All 13 crystals that contain ruthenium in the table were run through Quantum ESPRESSO 7.5 with PBEsol to obtain their volume per atom and Fermi velocity.

```json
[
  {"crystal": "TiCuRu2", "structure": "R3m", "volume per atom (Å³)": 13.61, "mean Fermi velocity (×10⁵ m/s)": 2.635},
  {"crystal": "NiRu", "structure": "P-3m1", "volume per atom (Å³)": 12.07, "mean Fermi velocity (×10⁵ m/s)": 2.784},
  {"crystal": "PdRu", "structure": "P4/nmm", "volume per atom (Å³)": 13.96, "mean Fermi velocity (×10⁵ m/s)": 4.632},
  {"crystal": "NiRhRu2", "structure": "Pmmm", "volume per atom (Å³)": 12.72, "mean Fermi velocity (×10⁵ m/s)": 3.267},
  {"crystal": "NiCuRu", "structure": "P3m1", "volume per atom (Å³)": 11.87, "mean Fermi velocity (×10⁵ m/s)": 3.101},
  {"crystal": "NiIrRu", "structure": "I4mm", "volume per atom (Å³)": 12.70, "mean Fermi velocity (×10⁵ m/s)": 3.620},
  {"crystal": "TiRu2Ge", "structure": "P4/mmm", "volume per atom (Å³)": 13.75, "mean Fermi velocity (×10⁵ m/s)": 3.349},
  {"crystal": "AlCo2Ru", "structure": "Heusler", "volume per atom (Å³)": 12.05, "mean Fermi velocity (×10⁵ m/s)": 3.045},
  {"crystal": "MnNiPtRu", "structure": "Pmmm", "volume per atom (Å³)": 12.65, "mean Fermi velocity (×10⁵ m/s)": 3.073},
  {"crystal": "NbAgRu2", "structure": "Heusler", "volume per atom (Å³)": 15.09, "mean Fermi velocity (×10⁵ m/s)": 3.320},
  {"crystal": "AlNi2Ru", "structure": "Heusler", "volume per atom (Å³)": 12.00, "mean Fermi velocity (×10⁵ m/s)": 1.486},
  {"crystal": "Ti2RuMo", "structure": "P4/mmm", "volume per atom (Å³)": 14.67, "mean Fermi velocity (×10⁵ m/s)": 5.268},
  {"crystal": "AgRu", "structure": "R-3m", "volume per atom (Å³)": 14.84, "mean Fermi velocity (×10⁵ m/s)": 3.721}
]
```

Looking down the volume per atom column, the values run from 11.87 Å³ for NiCuRu to 15.09 Å³ for NbAgRu2. Crystals with a larger volume per atom tend to have a higher Fermi velocity as well, though not in every case. An exception is TiCuRu2 against NiCuRu. Its volume per atom is larger (13.61 Å³ against 11.87 Å³), yet its Fermi velocity is lower (2.635 ×10⁵ m/s against 3.101 ×10⁵ m/s). Those that contain nickel, 6 in number, average a volume per atom of 12.34 Å³. For the other crystals the mean is 14.00 Å³. With almost equal volume per atom, 12.05 Å³ for AlCo2Ru and 12.00 Å³ for AlNi2Ru, the two still end up far apart in Fermi velocity, at 3.045 ×10⁵ m/s and 1.486 ×10⁵ m/s.